Computed values: maximum atomic spin moment and degree of spin polarisation near the Fermi level of crystals of four elements

In this example, VASP 6.6.1 and AM05 were used to calculate the maximum atomic spin moment and degree of spin polarisation near the Fermi level for 8 crystals of four elements, and the results are collected in the table below. Before these calculations, the crystal structures had been relaxed with PBE.

| crystal | structure | max. spin moment of an atom (μB) | degree of spin polarisation (%) |
|---|---|---|---|
| Mn6AlAuC2 | P4/mmm | 3.102 | 2.8 |
| Mn6GaAuC2 | P4/mmm | 2.941 | 56.3 |
| Ba2MnSnO6 | P4/mmm | 2.781 | 100.0 |
| Ba2ZrMnO6 | P4/mmm | 2.779 | 100.0 |
| Mn6InAuC2 | P4/mmm | 2.735 | 63.7 |
| Ba2TiMnO6 | P4/mmm | 2.698 | 100.0 |
| GaInCo2Cu2 | P-6m2 | 1.084 | 32.9 |
| AlInCo2Cu2 | P-6m2 | 1.024 | 28.5 |

Comparing maximum atomic spin moment and degree of spin polarisation near the Fermi level in this table, no clear relation between the two appears. If we average separately, the 3 crystals that contain oxygen reach a mean degree of spin polarisation near the Fermi level of 100.0 %, and the rest reach 36.8 %.

These results do not tell us which of the crystals can be made. Some of them have only ever existed on paper.